### Exercise on crystals that contain sulfur: density, volume per atom, Poisson's ratio and Young's modulus

For this exercise we calculated the density, volume per atom, Poisson's ratio and Young's modulus of 19 crystals that contain sulfur with MACE-MPA-0+D3(BJ), using MACE 0.3.16, and collected the results in the table.

```
crystal                density (g/cm³)  volume per atom (Å³)  Poisson's ratio  Young's modulus (GPa)
In4SeS3 (P-6m2)                  4.709                  28.0            0.255                  54.57
In2CdSe3S (P1)                   5.189                  27.9            0.308                  38.48
Al4In4Te2Se3S3 (P3m1)            4.348                  27.6            0.274                  41.24
Bi5SbTe2S7 (Cm)                  6.624                  27.5            0.292                  40.51
Th2Se3S3 (Pm)                    6.268                  26.4            0.312                  33.23
AlGa3In4Se4S4 (Pm)               4.566                  25.9            0.232                  45.35
Ga3In5S8 (P3m1)                  4.299                  25.1            0.222                  43.50
Sn3Se5S (Cm)                     5.762                  25.1            0.243                  43.20
Zr5SeS9 (P3m1)                   4.079                  22.4            0.279                  59.98
Be3Cd3Se5S (P3m1)                5.013                  21.8            0.422                  29.95
MgSnS2 (I4mm)                    4.105                  20.9            0.340                  57.09
ScAl2InS6 (Cm)                   3.303                  20.4            0.317                  67.04
SiS2 (P4_2/nmc)                  2.508                  20.4            0.266                  46.53
W3Se5S (Cm)                      9.013                  20.0            0.233                 107.53
W2TeS3 (Imm2)                    8.357                  19.6            0.267                  81.64
WMoSeS3 (P3m1)                   6.843                  18.4            0.251                  98.73
W3SeS5 (Cm)                      7.999                  18.2            0.222                 109.97
ZrSiS (P4/nmm)                   5.142                  16.3            0.216                 274.27
Li4Nb4SO7 (Cm)                   5.347                  10.5            0.283                 198.07
```

Of the crystals in the table, ZrSiS has the highest Young's modulus, 274.27 GPa, and Be3Cd3Se5S has the lowest, 29.95 GPa. Crystals with a larger volume per atom mostly have a lower Young's modulus, although this is a tendency rather than a strict rule. In4SeS3 and Be3Cd3Se5S go against this. The volume per atom is larger for In4SeS3 (28.0 Å³) than for Be3Cd3Se5S (21.8 Å³), whereas the Young's modulus of In4SeS3, 54.57 GPa, is higher than that of Be3Cd3Se5S, 29.95 GPa.